Using LDA in CP2K, we calculate the work function and density of states near the Fermi level for each of 9 films that contain aluminium. The table shows the values. These calculations start from structures that we relax beforehand with PBE.

| crystal | crystal structure | film | work function (eV) | DOS within 0.2 eV of the Fermi level (states/eV per atom) |
|---|---|---|---|---|
| Zr2Al(101) | I4/mcm | 12.7 Å | 3.92 | 1.150 |
| AlIn6(100) | C2/m | 17.5 Å | 4.15 | 0.491 |
| TiAl4(001) | Immm | 14.0 Å | 4.70 | 0.839 |
| TiAl6Mo(010) | C2/m | 9.5 Å | 4.49 | 0.555 |
| AlCo(001) | P2_13 | 9.2 Å | 4.61 | 1.225 |
| Al2Cu(110) | Immm | 9.0 Å | 4.22 | 0.322 |
| Ca3Al2GaSb(100) | Imm2 | 10.8 Å | 3.65 | 0.449 |
| AlCu(100) | C2/m | 4.3 Å | 4.64 | 0.251 |
| ZrAl3(100) | I4/mmm | 10.0 Å | 4.44 | 0.426 |

The work function is largest for TiAl4(001), at 4.70 eV, and smallest for Ca3Al2GaSb(100), at 3.65 eV. Sorting by work function leaves the density of states near the Fermi level without a clear pattern. AlCo(001) and AlCu(100) have nearly the same work function (4.61 eV and 4.64 eV), but clearly different values of density of states near the Fermi level: 1.225 states/eV per atom and 0.251 states/eV per atom.